Each row of the table below is one of 13 point defects in crystals that contain hafnium. The columns give the outward shift of the neighbours, defect formation energy and maximum shift of a host atom, which we calculated with MACE-MPA-0 in MACE 0.3.16.

```
crystal    crystal structure                                                                  defect  mean outward shift of neighbours (Å)  defect formation energy (eV)  max. shift of a host atom (Å)
CaHfAs2                 R-3m  Ca vacancy, −0.5% biaxial strain in the (0001) plane, cell of 27 atoms                                 −0.04                         3.476                           0.08
HfTiSn2S8               C2/m                                     Hf-on-Sn antisite, cell of 24 atoms                                 −0.04                        −3.596                           0.09
Zr3HfO8                 Amm2                       Hf-on-Zr antisite (site 2 of 2), cell of 24 atoms                                 −0.03                        −0.590                           0.04
Hf6Al2CN                C2/m                                            Al vacancy, cell of 29 atoms                                 −0.03                         2.453                           0.08
HfPd3               P6_3/mmc                       Pd-on-Hf antisite (site 2 of 2), cell of 32 atoms                                  0.00                         4.270                           0.04
HfCr2               P6_3/mmc                                            Hf vacancy, cell of 35 atoms                                  0.00                         3.848                           0.14
Zr2HfN3                 Cmcm                     N vacancy (next to 3 Hf and 3 Zr), cell of 23 atoms                                  0.03                         3.177                           0.06
HfPtSi2               Pmn2_1       Pt-on-Si antisite (next to 4 Hf, 3 Pt and 3 Si), cell of 32 atoms                                  0.05                        −1.357                           0.32
ZrHf6InN8              Fm-3m                                            Hf vacancy, cell of 31 atoms                                  0.07                         2.217                           0.10
HfTaC2                  R-3m                                            Ta vacancy, cell of 27 atoms                                  0.10                         5.830                           0.11
Zr2HfTiO8                I-4                               O vacancy (3-fold site), cell of 23 atoms                                  0.11                         5.406                           0.37
ZrHfGe2O8                I-4                       Hf-on-Ge antisite (site 2 of 2), cell of 24 atoms                                  0.18                        −5.023                           0.18
ZrHf3O8                P-42m                              Hf vacancy (site 2 of 2), cell of 23 atoms                                  0.30                        16.229                           0.32
```

The 4 crystals that contain oxygen had a mean outward shift of the neighbours of 0.14 Å. For the other crystals the mean was 0.02 Å. When we sorted the crystals by maximum shift of a host atom, the outward shift of the neighbours mostly rose along with it: where the maximum shift of a host atom was larger, the outward shift of the neighbours was usually larger too. The trend breaks for the Hf-on-Sn antisite in HfTiSn2S8 and the Pd-on-Hf antisite in HfPd3. Although the maximum shift of a host atom of the Hf-on-Sn antisite in HfTiSn2S8 is larger (0.09 Å, compared with 0.04 Å for the Pd-on-Hf antisite in HfPd3), the outward shift of the neighbours of the Hf-on-Sn antisite in HfTiSn2S8 is smaller (−0.04 Å, compared with 0.00 Å).

All defects were treated as neutral, and their energies were given for atoms exchanged with the pure elements.